# Comparing point defects in crystals that contain nitrogen by distance to the site's neighbours and change in volume per atom

Here are 9 point defects in crystals that contain nitrogen with their distance to the site's neighbours and change in volume per atom. Every value comes from a MACE-MPA-0 calculation run in MACE 0.3.16.

| crystal | crystal structure | defect | mean distance to neighbours (Å) | change in volume (%) |
|---|---|---|---|---|
| ZrN | rock salt | 12.5% V | 2.241 | -3.08 |
| Mg2InPN4 | Pmn2_1 | Hg-doped, cell of 64 atoms | 2.328 | 0.43 |
| GaB4P2N3 | R3m | Zn-doped, cell of 40 atoms | 1.953 | 0.54 |
| InAlN2 | P3m1 | 25% Si | 1.920 | -0.30 |
| Y3Sc5N8 | Cmm2 | 6.25% C | 2.379 | 0.85 |
| Al3P2N | P3m1 | C-doped, cell of 24 atoms | 1.966 | 0.21 |
| YScIn2N4 | R-3m | O-doped, cell of 32 atoms | 2.396 | 0.42 |
| InBSbN | P3m1 | 25% Si, −1.2% biaxial strain in the (0001) plane | 1.961 | 2.77 |
| GaAl3N4 | Pm | 8.33% Sc | 2.065 | 1.92 |

Sorting the crystals by distance to the site's neighbours does not bring any clear order to their changes in volume per atom. No crystal in the table exceeds the distance to the site's neighbours of O-doped YScIn2N4, at 2.396 Å, and none falls below that of InAlN2 with 25% Si, at 1.920 Å.